What you see in the table are the densities of states at the Fermi level of 8 crystals of two elements, calculated with LDA using SIESTA. The crystal structures were relaxed beforehand with PBEsol, and these calculations start from those structures. We didn't compute the mean atomic mass. It is set by the formula of each crystal.

| crystal | DOS at the Fermi level (states/eV per atom) | mean atomic mass (u) |
|---|---|---|
| Co4N (Pm-3m) | 1.55 | 50 |
| Mn4N (Pm-3m) | 1.03 | 47 |
| Ni4N (Pm-3m) | 1.57 | 50 |
| AlW3 (Fm-3m) | 0.85 | 145 |
| HfN (NiAs type) | 0.27 | 96 |
| Cd4N (Pm-3m) | 0.48 | 93 |
| ZrCo2 (cubic Laves) | 1.27 | 70 |
| Co3Se4 (C2/m) | 0.86 | 70 |

The density of states at the Fermi level is highest for Ni4N (1.57 states/eV per atom) and lowest for HfN (0.27 states/eV per atom). If you sort by density of states at the Fermi level, the mean atomic mass tends to drop as you go along. It is a tendency, not a strict rule.

Not every pair fits. For Co4N the density of states at the Fermi level is 1.55 states/eV per atom and for Mn4N it is 1.03 states/eV per atom, so Co4N is ahead there. Its mean atomic mass, however, is higher: 50 u for Co4N, 47 u for Mn4N. For AlW3 and Co3Se4 the density of states at the Fermi level is almost equal, 0.85 states/eV per atom versus 0.86 states/eV per atom. The mean atomic mass is not: 145 u versus 70 u.